## Tellurium vacancies: defect formation energy and outward shift of the neighbours

The table below lists the defect formation energy and outward shift of the neighbours of 10 tellurium vacancies, which we calculate with r2SCAN in VASP.

```
crystal     crystal structure                                                defect  defect formation energy (eV)  mean outward shift of neighbours (Å)
Zn4Te2SeS                P3m1            Te vacancy (site 2 of 2), cell of 31 atoms                           3.1                                 -0.11
MgCdHgTe3                Imm2  Te vacancy (next to 2 Cd and 2 Mg), cell of 29 atoms                           3.1                                 -0.14
Li2Cu2TeSe               P4mm                          Te vacancy, cell of 23 atoms                           2.3                                 -0.13
Al4TeSeS2                   –                   Te vacancy, sheet, cell of 31 atoms                           2.3                                 -0.30
PbTe                rock salt                          Te vacancy, cell of 31 atoms                           2.3                                 -0.15
HgCdTe2                  P3m1  Te vacancy (next to 1 Cd and 3 Hg), cell of 35 atoms                           2.3                                 -0.40
GeSb2Te4                    –    Te vacancy (next to 6 Sb), sheet, cell of 27 atoms                           1.7                                 -0.14
HgTe                 wurtzite                          Te vacancy, cell of 35 atoms                           1.7                                 -0.44
SnTe                rock salt                          Te vacancy, cell of 31 atoms                           1.4                                 -0.22
HfSnTe4                  Imma  Te vacancy (next to 1 Hf and 2 Sn), cell of 23 atoms                           0.7                                  0.28
```

The outward shift of the neighbours ranges from -0.44 Å for the Te vacancy in HgTe to 0.28 Å for the Te vacancy in HfSnTe4. In this table, the outward shift of the neighbours does not follow the defect formation energy in any clear way. Splitting the table, we find a mean outward shift of the neighbours of -0.33 Å for the 3 crystals that contain mercury and of -0.11 Å for the rest.

Each defect is neutral, and its energy counts the atoms it adds or removes against the pure elements.